# Calculated minimum direct gaps of crystals of space group R3m

We calculated the minimum direct gaps of 10 crystals of space group R3m with LDA, using SIESTA 5.4.2, and collected the results in the table. The structures used here come from an earlier relaxation with rev-vdW-DF2, a different method. The mean atomic mass is not a calculated result. It follows directly from the formula.

| crystal | minimum direct gap (eV) | mean atomic mass (u) |
|---|---|---|
| SnBiSbTe4 | 0.235 | 137.1 |
| GeSb2Te4 | 0.254 | 118.1 |
| ZnSnTe2 | 0.594 | 109.8 |
| GeBiSbSe4 | 0.408 | 102.8 |
| Ge4SnTe4S | 0.606 | 95.2 |
| GeSb2Se4 | 0.328 | 90.3 |
| Sc2TeSe2 | 0.985 | 75.1 |
| Zn3PbO4 | 0.972 | 58.4 |
| PtSi4SnC4 | 0.557 | 47.4 |
| BN | 4.511 | 12.4 |

The largest minimum direct gap in the table belongs to BN (4.511 eV), the smallest to SnBiSbTe4 (0.235 eV). As a rule, the larger the minimum direct gap, the lower the mean atomic mass, though not without exceptions.

One pair that goes against it is ZnSnTe2 (minimum direct gap 0.594 eV, mean atomic mass 109.8 u) and GeSb2Se4 (minimum direct gap 0.328 eV, mean atomic mass 90.3 u). ZnSnTe2 has the larger minimum direct gap, yet its mean atomic mass is higher. Ge4SnTe4S is another exception: its minimum direct gap is larger than that of PtSi4SnC4 (0.606 eV against 0.557 eV), yet its mean atomic mass is higher (95.2 u against 47.4 u).